In this experiment 6 crystals of space group P2/m were calculated with mBJ in VASP 6.6.1, and their effective hole mass and band gap are set out below. Geometries were taken from a prior relaxation with r2SCAN. Unlike the other quantities, the mean atomic mass requires no calculation beyond the formula.

| crystal | mean atomic mass (u) | hole mass (mₑ) | band gap (eV) |
|---|---|---|---|
| Mg7ZnO8 | 23 | 2.67 | 5.747 |
| ZrHf3O8 | 63 | 2.22 | 4.838 |
| HfCd4SiO8 | 56 | 2.98 | 3.030 |
| YAl5N6 | 26 | 0.62 | 2.835 |
| LuScIn2N4 | 63 | 0.50 | 2.656 |
| YSc2Al3N6 | 29 | 0.41 | 1.682 |

The effective hole mass and the band gap broadly go together: crystals whose effective hole mass is larger mostly have a larger band gap. The tendency fails for HfCd4SiO8 relative to Mg7ZnO8: the effective hole mass is larger for HfCd4SiO8 (2.98 mₑ, as against 2.67 mₑ), whereas the band gap is smaller (3.030 eV, as against 5.747 eV). No crystal in the table exceeds HfCd4SiO8 in effective hole mass (2.98 mₑ), and none falls below YSc2Al3N6 (0.41 mₑ). For the 3 crystals that contain oxygen, the mean effective hole mass comes to 2.62 mₑ. The remaining crystals average 0.51 mₑ.

The calculations cannot tell whether each of these crystals can be made, and a number of them are purely hypothetical.